The values in this table are calculated distance to the site's neighbours and substitution energy for 11 point defects in crystals that contain nickel, obtained with PBEsol as implemented in the unnamed plane-wave code.

| crystal | crystal structure | defect | mean distance to neighbours (Å) | substitution energy (eV) |
|---|---|---|---|---|
| NiPt5SiGe3 | Amm2 | Sn-doped, cell of 30 atoms | 2.653 | 0.33 |
| ZnNi3O4 | R-3m | Al-doped, cell of 32 atoms | 1.940 | -4.23 |
| Ni3Pt | Cu3Au type | Mn-doped, cell of 32 atoms | 2.555 | -0.42 |
| CoNi3Si8 | Cmmm | Fe-doped, cell of 24 atoms | 2.284 | -0.42 |
| Ni3Se4 | C2/m | Br-doped, cell of 28 atoms | 2.524 | 0.30 |
| NiTe | NiAs type | Co-doped, +0.5% biaxial strain in the (0001) plane, cell of 32 atoms | 2.606 | 0.22 |
| NiSi | Pmmn | Pt-doped, cell of 32 atoms | 2.551 | 0.05 |
| TiNiSi2 | Pmmm | Hf-doped, cell of 32 atoms | 2.689 | 0.42 |
| FeNi | R-3m | Al-doped, cell of 32 atoms | 2.509 | -0.92 |
| NiO | R-3m | Sc-doped, cell of 28 atoms | 2.114 | -5.81 |
| Al3Ni2 | P-3m1 | Pb-doped, cell of 30 atoms | 2.781 | 1.67 |

- Across the table, the substitution energy tends to be higher in crystals whose distance to the site's neighbours is larger.
- The tendency does not hold for Mn-doped Ni3Pt and Br-doped Ni3Se4. Although the distance to the site's neighbours of Mn-doped Ni3Pt, 2.555 Å, is larger than that of Br-doped Ni3Se4, 2.524 Å, its substitution energy of -0.42 eV is lower than the 0.30 eV of Br-doped Ni3Se4.
- The largest distance to the site's neighbours in the table belongs to Pb-doped Al3Ni2, at 2.781 Å, and the smallest to Al-doped ZnNi3O4, at 1.940 Å.

Each defect is neutral, and its energy assumes that atoms are exchanged with the pure elements.